### Calculated density of states near the Fermi level and Fermi velocity of crystals that contain nitrogen

This report covers 9 crystals that contain nitrogen. Their density of states near the Fermi level and Fermi velocity were obtained from r2SCAN+D3(BJ) calculations carried out in VASP and are given in the following table. The structures used here were relaxed beforehand with PBEsol. The mean atomic mass is given by the composition and is therefore independent of the calculations reported here.

```
crystal  structure  DOS within 0.2 eV of the Fermi level (states/eV per atom)  mean Fermi velocity (×10⁵ m/s)  mean atomic mass (u)
GaSbAsN        R3m                                                       0.41                            5.64                    70
AlGaSbN        R3m                                                       0.37                            5.69                    58
Sr2N          R-3m                                                       0.29                            5.12                    63
In2PN         R-3m                                                       0.25                            6.95                    69
B2PN          R-3m                                                       0.23                           10.77                    17
Ga2PN         R-3m                                                       0.25                            9.30                    46
Ba2N          R-3m                                                       0.56                            3.01                    96
GaInSbN       Pmm2                                                       0.27                            7.98                    80
GaInAsN        R3m                                                       0.34                            7.96                    68
```

The highest Fermi velocity in the table belongs to B2PN (10.77 ×10⁵ m/s), the lowest to Ba2N (3.01 ×10⁵ m/s). The table shows a tendency for the density of states near the Fermi level to decrease as the Fermi velocity increases, though not without exceptions. One departure from the trend concerns AlGaSbN and Sr2N. With a Fermi velocity of 5.69 ×10⁵ m/s, AlGaSbN lies above Sr2N at 5.12 ×10⁵ m/s, but its density of states near the Fermi level, 0.37 states/eV per atom, is higher than that of Sr2N, 0.29 states/eV per atom.